Using PBE within VASP 6.6.1, we calculated the density of states at the Fermi level and formation energy of 6 crystals that contain niobium. The results are collected in the table. The mean atomic mass requires no calculation and is obtained from the chemical formula.

```
crystal     structure  DOS at the Fermi level (states/eV per atom)  formation energy (eV/atom)  mean atomic mass (u)
Ca2ZrNbO6        I4/m                                          0.3                     -3.0124                  36.0
NbVSi2           Cmmm                                          0.7                     -0.2979                  50.0
NbC         rock salt                                          0.4                     -0.6182                  52.5
Nb2Si2Ge3C       Fmm2                                          0.6                      0.2696                  59.0
TiNb             Cmmm                                          1.8                      0.0367                  70.4
YNb              R-3m                                          1.3                      0.4866                  90.9
```

The formation energy generally follows the mean atomic mass, being higher in crystals whose mean atomic mass is higher. A counterexample is given by NbC and NbVSi2. With a mean atomic mass of 52.5 u, NbC exceeds NbVSi2 (50.0 u) in this respect, but its formation energy, -0.6182 eV/atom, is lower than the -0.2979 eV/atom found for NbVSi2. Of all entries, YNb shows the highest formation energy, 0.4866 eV/atom, whereas the formation energy of Ca2ZrNbO6, -3.0124 eV/atom, is the lowest.